Results for ionisation energy and minimum direct gap of films with (100) faces

The ionisation energy and minimum direct gap of 14 films with (100) faces were calculated with PBEsol by means of the unnamed code. The values are reported in the table below.

| crystal | crystal structure | film | ionisation energy (eV) | minimum direct gap (eV) |
|---|---|---|---|---|
| Ba2ZrO4(100) | I4/mmm | 8.3 Å | 3.88 | 2.92 |
| Ga2In3As5(100) | Imm2 | 6.3 Å | 5.00 | 0.57 |
| KLaTi2O6(100) | I-42m | 8.2 Å | 6.14 | 2.34 |
| PbO2(100) | Pbcn | 5.1 Å | 7.45 | 0.54 |
| Si3Sn(100) | C2/m | 9.9 Å, H-capped | 4.67 | 0.93 |
| SrO2(100) | Cmcm | 7.7 Å | 4.09 | 2.49 |
| Mg2Cd2HgTeSe4(100) | C2 | 4.8 Å | 5.71 | 1.34 |
| CsRbO2(100) | Imm2 | 8.4 Å | 1.92 | 0.99 |
| Al2GaInN4(100) | I-4 | 11.4 Å | 4.78 | 0.57 |
| Mg4ZnO5(100) | C2/m | 12.9 Å | 4.29 | 0.25 |
| Si2Sn(100) | Imma | 6.1 Å, H-capped | 4.61 | 0.89 |
| GaAg2BS4(100) | I-4 | 8.2 Å | 5.66 | 1.58 |
| Ag3AsS4(100) | Pmn2_1 | 3.9 Å | 5.51 | 1.39 |
| Li3PS4(100) | I-42m | 5.5 Å | 5.70 | 2.68 |

The minimum direct gap and the ionisation energy do not appear to be related in any clear way for the crystals listed here. Of all entries, the ionisation energy of PbO2(100) is the highest, with 7.45 eV. The ionisation energy of CsRbO2(100) is the lowest, with 1.92 eV.